Table of Fermi velocity, density and volume per atom for elemental crystals

Listed are 11 elemental crystals with their Fermi velocity, density and volume per atom, all calculated with MS2 as implemented in VASP.

| crystal | structure | mean Fermi velocity (×10⁵ m/s) | density (g/cm³) | volume per atom (Å³) |
|---|---|---|---|---|
| Na | bcc | 10.58 | 0.995 | 38.377 |
| La | fcc | 4.38 | 6.537 | 35.287 |
| Hg | P6/mmm | 11.25 | 13.864 | 24.025 |
| As | bcc | 15.41 | 6.971 | 17.848 |
| Au | I4/mmm | 13.86 | 19.193 | 17.041 |
| Au | bcc | 14.30 | 19.281 | 16.963 |
| Au | hcp | 13.01 | 19.317 | 16.932 |
| Au | C2/m | 12.74 | 19.339 | 16.912 |
| W | bcc | 8.32 | 19.399 | 15.736 |
| Pt | Cmcm | 4.45 | 21.580 | 15.011 |
| Ru | fcc | 7.10 | 12.651 | 13.266 |

No clear link between Fermi velocity and volume per atom appears among these crystals. The Fermi velocities span 4.38 ×10⁵ m/s (La) to 15.41 ×10⁵ m/s (As).